For 10 crystals that contain tungsten, the bulk modulus, elastic constant C13 and volume per atom given below were calculated with SevenNet-l3i5 using SevenNet.

| crystal | structure | bulk modulus (GPa) | C13 (GPa) | volume per atom (Å³) |
|---|---|---|---|---|
| VWGe | I4mm | 172.3 | 148.9 | 14.636 |
| ZrWC | P3m1 | 191.8 | 159.5 | 14.590 |
| RuWSi3Ge | P4mm | 234.7 | 169.1 | 13.878 |
| Ba2TiWO6 | P4/mmm | 155.6 | 102.5 | 13.860 |
| TaWC | R3m | 213.4 | 172.5 | 13.525 |
| Hf3W3Si2C4 | P3m1 | 216.5 | 179.7 | 13.368 |
| Co3WSi4 | R3 | 202.1 | 148.7 | 12.084 |
| Ta2Co9W | P-3m1 | 270.0 | 185.0 | 11.873 |
| HfWCN | P3m1 | 313.3 | 258.2 | 11.115 |
| HfW2C3 | P-3m1 | 324.3 | 269.2 | 11.101 |

The elastic constant C13 and the bulk modulus tend to rise together: a higher elastic constant C13 usually means a higher bulk modulus. For VWGe and Co3WSi4, the elastic constant C13 is 148.9 GPa and 148.7 GPa, and the bulk modulus is 172.3 GPa and 202.1 GPa. Here the crystal with the higher elastic constant C13 has the lower bulk modulus, against the tendency. Of the crystals listed, 3 contain hafnium. Their mean bulk modulus is 284.7 GPa, compared with 205.7 GPa for the others.